# The net spin moments per atom of crystals of two elements

Calculations with PBE, carried out in PySCF 2.15.1, give the net spin moments per atom of the 13 crystals of two elements listed below. The crystal structures had been relaxed beforehand with PBEsol. Derived from the formula alone, the mean atomic mass is not a calculated result.

```
crystal	structure	mean atomic mass (u)	net moment per atom (μB)
EuSn3	Cu3Au type	127.0	0.000
CrNi	CsCl type	55.3	0.000
PrO2	fluorite	57.6	0.333
Ni2Pd	P-6m2	74.6	0.558
MoSe2	Pa-3	84.6	0.649
GdCu5	P6/mmm	79.2	1.250
CrSb	NiAs type	86.9	1.349
NdS	rock salt	88.2	1.754
GdPd3	Cu3Au type	119.1	1.818
DyMg	CsCl type	93.4	2.792
Gd2O3	P-4m2	72.5	2.800
Gd2O3	P-3m1	72.5	2.800
GdP	rock salt	94.1	3.498
```

Within this set, the net spin moment per atom and the mean atomic mass do not follow each other in any clear way. The 5 crystals that contain gadolinium have a mean net spin moment per atom of 2.433 μB, the others one of 0.929 μB.